Minimum direct gap, density and effective hole mass for a set of crystals that contain phosphorus

Listed here are 8 crystals that contain phosphorus with their minimum direct gap, density and effective hole mass, each obtained from a PBEsol calculation in VASP.

```
crystal	structure	minimum direct gap (eV)	density (g/cm³)	hole mass (mₑ)
NaLaMg4P4	P2/m	0.919	2.91	0.356
Ga7BP8	Pm	0.921	4.12	0.276
K3PCl6	Fm-3m	2.917	2.04	1.355
RbCdP	P4/nmm	0.568	4.74	0.464
ZrCoP	half-Heusler	2.012	6.71	1.217
Al6GaAs6P	Cm	1.546	3.75	0.232
Al5In3Sb4As2P2	Cm	0.455	4.53	0.183
AlGa6As4P3	R3m	0.932	4.61	0.164
```

No clear connection between minimum direct gap and density appears in these results.